Crystals that contain oxygen, calculated elastic constant C12 and minimum optical phonon frequency

This table holds calculated values of the elastic constant C12 and minimum optical phonon frequency for 14 crystals that contain oxygen. All calculations used MACE-MPA-0+D3(BJ) and were run in MACE.

\begin{tabular}{lrrr}
\hline
crystal & structure & C12 (GPa) & min. optical phonon at Γ (cm⁻¹) \\
\hline
MgZnAl4O8 & F-43m & 161 & 198.7 \\
Mg4SiSnO8 & F-43m & 122 & 167.2 \\
AlInO3 & R32 & 164 & 150.7 \\
LiInO2 & R-3m & 86 & 122.0 \\
ZnCdSn2O6 & R3 & 136 & 109.4 \\
BaZrO3 & cubic perovskite & 84 & 101.8 \\
Zr2HfSiO8 & I-4 & 223 & 96.4 \\
LaSc2BiO6 & R3 & 124 & 93.3 \\
Sr3HfGeO7 & I4mm & 61 & 68.4 \\
YScCO & P6\_3mc & 97 & 61.4 \\
Cs2HgS2O6 & R-3m & 59 & 60.6 \\
LaTi2AgO6 & P4/mmm & 112 & 55.4 \\
KYSi2O6 & I-42m & 41 & 32.2 \\
CsNaSeO4 & P-3m1 & 25 & -58.0 \\
\hline
\end{tabular}

Of all entries, Zr2HfSiO8 has the highest elastic constant C12 (223 GPa), while CsNaSeO4 has the lowest (25 GPa). The minimum optical phonon frequency and the elastic constant C12 broadly follow each other in this table: where one is higher, the other is mostly higher. Against the tendency, the elastic constant C12 of Mg4SiSnO8 is lower than that of Zr2HfSiO8 (122 GPa against 223 GPa), even though Mg4SiSnO8 has the higher minimum optical phonon frequency (167.2 cm⁻¹ against 96.4 cm⁻¹).

Newcomers sometimes read a negative entry in the phonon frequency table as an error. It is not. A negative value stands for an imaginary frequency, and that tells us the structure is not stable as given. Whether all of these crystals can be made is not something these calculations answer. Some of them exist only on paper.